The maximum zone-centre phonon frequency without LO shift, longitudinal speed of sound, Debye temperature and minimum optical phonon frequency given here for 10 crystals that contain oxygen are results of rigid-ion Morse calculations run in LAMMPS.

```json
[
  {"crystal": "ZrGeO4", "structure": "P-42_1m", "max. phonon at Γ, no LO shift (cm⁻¹)": 990, "longitudinal speed of sound (km/s)": 8.9, "elastic Debye temperature (K)": 737.9, "min. optical phonon at Γ (cm⁻¹)": 186},
  {"crystal": "TiSiO4", "structure": "Pmma", "max. phonon at Γ, no LO shift (cm⁻¹)": 1058, "longitudinal speed of sound (km/s)": 8.9, "elastic Debye temperature (K)": 510.7, "min. optical phonon at Γ (cm⁻¹)": -57},
  {"crystal": "SiGe2SnO8", "structure": "Cmmm", "max. phonon at Γ, no LO shift (cm⁻¹)": 969, "longitudinal speed of sound (km/s)": 8.8, "elastic Debye temperature (K)": 775.1, "min. optical phonon at Γ (cm⁻¹)": 120},
  {"crystal": "LiScO2", "structure": "P-6m2", "max. phonon at Γ, no LO shift (cm⁻¹)": 750, "longitudinal speed of sound (km/s)": 8.8, "elastic Debye temperature (K)": 612.0, "min. optical phonon at Γ (cm⁻¹)": 288},
  {"crystal": "SiGeSn2O8", "structure": "Cmmm", "max. phonon at Γ, no LO shift (cm⁻¹)": 932, "longitudinal speed of sound (km/s)": 8.3, "elastic Debye temperature (K)": 696.4, "min. optical phonon at Γ (cm⁻¹)": 54},
  {"crystal": "SrCaTi2O6", "structure": "Fm-3m", "max. phonon at Γ, no LO shift (cm⁻¹)": 899, "longitudinal speed of sound (km/s)": 8.2, "elastic Debye temperature (K)": 686.5, "min. optical phonon at Γ (cm⁻¹)": -96},
  {"crystal": "TiGeO4", "structure": "F-43m", "max. phonon at Γ, no LO shift (cm⁻¹)": 1039, "longitudinal speed of sound (km/s)": 7.8, "elastic Debye temperature (K)": 421.1, "min. optical phonon at Γ (cm⁻¹)": 90},
  {"crystal": "Ba3Zr2TiO9", "structure": "P4/mmm", "max. phonon at Γ, no LO shift (cm⁻¹)": 851, "longitudinal speed of sound (km/s)": 7.1, "elastic Debye temperature (K)": 558.0, "min. optical phonon at Γ (cm⁻¹)": 83},
  {"crystal": "MgZn4O5", "structure": "P6_3mc", "max. phonon at Γ, no LO shift (cm⁻¹)": 695, "longitudinal speed of sound (km/s)": 6.1, "elastic Debye temperature (K)": 396.8, "min. optical phonon at Γ (cm⁻¹)": 34},
  {"crystal": "SrCaO2", "structure": "Pnma", "max. phonon at Γ, no LO shift (cm⁻¹)": 637, "longitudinal speed of sound (km/s)": 5.5, "elastic Debye temperature (K)": 371.5, "min. optical phonon at Γ (cm⁻¹)": 36}
]
```

The longitudinal speed of sound and the maximum zone-centre phonon frequency without LO shift tend to rise together across the table. An exception appears when LiScO2 is compared with TiGeO4. With a longitudinal speed of sound of 8.8 km/s against 7.8 km/s, LiScO2 has the higher longitudinal speed of sound, while its maximum zone-centre phonon frequency without LO shift (750 cm⁻¹) is lower than that of TiGeO4 (1039 cm⁻¹). ZrGeO4 and LiScO2 have nearly the same longitudinal speed of sound (8.9 km/s and 8.8 km/s) but clearly different maximum zone-centre phonon frequencies without LO shift (990 cm⁻¹ and 750 cm⁻¹).

Negative values in the phonon table denote imaginary frequencies. An imaginary frequency shows that the structure is not stable in this form.